### Computed lattice parameter b, effective electron mass and lattice parameter a for crystals of space group Pm

Below are calculated lattice parameter b, effective electron mass and lattice parameter a for 6 crystals of space group Pm. The values come from PBE+D3 calculations run in CP2K. The column for mean atomic mass is derived from the formula alone. Whether every crystal here can be synthesised is not established by the calculations, and some are purely hypothetical.

| crystal | b (Å) | electron mass (mₑ) | a (Å) | mean atomic mass (u) |
|---|---|---|---|---|
| Bi4Sb4Te5SeS6 | 4.164 | 0.183 | 7.22 | 111.6 |
| Bi2Sb2TeSe2S3 | 4.096 | 0.203 | 7.09 | 104.3 |
| Al3GaSb2As2 | 4.213 | 0.084 | 7.28 | 68.0 |
| Zn2Cd2SeS3 | 4.006 | 0.124 | 6.68 | 66.3 |
| Al4Sb2AsP | 4.168 | 0.328 | 5.86 | 57.2 |
| Ga3AlN4 | 3.186 | 0.201 | 5.19 | 36.5 |

Where the lattice parameter a is larger, the mean atomic mass is usually higher too. The trend does not hold for Al3GaSb2As2 compared with Bi4Sb4Te5SeS6. With a lattice parameter a of 7.28 Å against 7.22 Å, Al3GaSb2As2 still has the lower mean atomic mass, 68.0 u against 111.6 u. Bi4Sb4Te5SeS6 and Al3GaSb2As2 are close in lattice parameter a, at 7.22 Å and 7.28 Å, yet their mean atomic mass differs markedly, 111.6 u for Bi4Sb4Te5SeS6 and 68.0 u for Al3GaSb2As2.